Table of volume per atom and density of states near the Fermi level for crystals that contain niobium

Here 8 crystals that contain niobium are compared by their volume per atom and density of states near the Fermi level, each value calculated with PBE as implemented in CP2K.

| crystal | structure | volume per atom (Å³) | DOS within 0.2 eV of the Fermi level (states/eV per atom) |
|---|---|---|---|
| NbWCN | Pmma | 10.53 | 0.239 |
| NbO2 | I4_1/amd | 12.05 | 0.259 |
| TaNbMoC2 | R3m | 12.52 | 0.527 |
| TaNbMo2C2 | P3m1 | 13.36 | 0.371 |
| Nb3C2 | P6_3/mmc | 13.60 | 0.686 |
| TaNbMoP3 | P-6 | 15.49 | 0.440 |
| ZrNbF6 | Fm-3m | 18.47 | 1.097 |
| Nb2Se5 | P2/m | 28.94 | 0.646 |

The volume per atom ranges from 10.53 Å³ for NbWCN up to 28.94 Å³ for Nb2Se5. Density of states near the Fermi level and volume per atom tend to move together here, a higher density of states near the Fermi level mostly coming with a larger volume per atom. TaNbMoC2 runs against this trend. Its density of states near the Fermi level is higher than that of TaNbMo2C2 (0.527 states/eV per atom against 0.371 states/eV per atom), yet its volume per atom is smaller (12.52 Å³ against 13.36 Å³). The 4 crystals that contain carbon have a mean volume per atom of 12.50 Å³. The others average 18.74 Å³.